The table lists the layer spacing and mean nearest-neighbour distance of 10 sheets that contain bismuth, calculated with PBE+D3(BJ) in GPAW.

\begin{tabular}{lrrr}
\hline
crystal & form & layer spacing (Å) & mean nearest-neighbour distance (Å) \\
\hline
InBi2SbTe6 & 2 layers & 10.0304 & 3.02 \\
BiSbTe2Se & turned 180°, Te over Te & 10.9564 & 3.00 \\
MnBi2Te4 & parallel, Te over Te & 14.5770 & 2.96 \\
BiSbTe2S & parallel, Te over Sb & 10.0155 & 2.96 \\
Bi2TeSe2 & turned 180°, Se over Te & 9.8791 & 2.94 \\
BiAsTe2Se & 3 layers & 9.6730 & 2.91 \\
InBiTeSe2 & 3 layers & 9.4873 & 2.88 \\
Bi2Se2S & turned 180°, Se over Bi & 9.5402 & 2.87 \\
InBiPBr & turned 180°, Bi over Br & 8.6848 & 2.83 \\
Bi2S3 & 2 layers & 9.1768 & 2.78 \\
\hline
\end{tabular}

As a rule, where the layer spacing is larger, the mean nearest-neighbour distance is larger too. Against this tendency, MnBi2Te4 has a larger layer spacing than InBi2SbTe6 (14.5770 Å against 10.0304 Å) and yet a smaller mean nearest-neighbour distance (2.96 Å against 3.02 Å). The mean layer spacing is 10.6598 Å among the 7 crystals that contain tellurium and 9.1339 Å among the rest.